**Maximum atomic spin moments across crystals of space group I4/m**

Calculations with HSE06 in the unnamed code supplied the maximum atomic spin moments shown for the 9 crystals of space group I4/m in this table. Before these calculations, each structure was relaxed with PBE. The mean atomic mass needs no calculation of this kind, since it is fixed by the formula of each crystal. The calculations leave open whether all of these crystals can be prepared, and some of them exist only as computed structures.

```
crystal    mean atomic mass (u)  max. spin moment of an atom (μB)
TiRuPb2O6                  65.9                              1.17
Sr2HfRuO6                  55.1                              1.19
Sr2NiWO6                   51.4                              1.74
Sr2RuSnO6                  49.1                              1.21
La2ScTiO6                  46.7                              0.55
Sr2ZrRuO6                  46.4                              1.20
Sr2NiTeO6                  45.8                              1.73
Sr2TiRuO6                  42.0                              1.18
Ca2TiRuO6                  32.5                              1.18
```

The largest maximum atomic spin moment in the set belongs to Sr2NiWO6 (1.74 μB), and the smallest belongs to La2ScTiO6 (0.55 μB). No consistent pattern links the mean atomic mass to the maximum atomic spin moment among these crystals.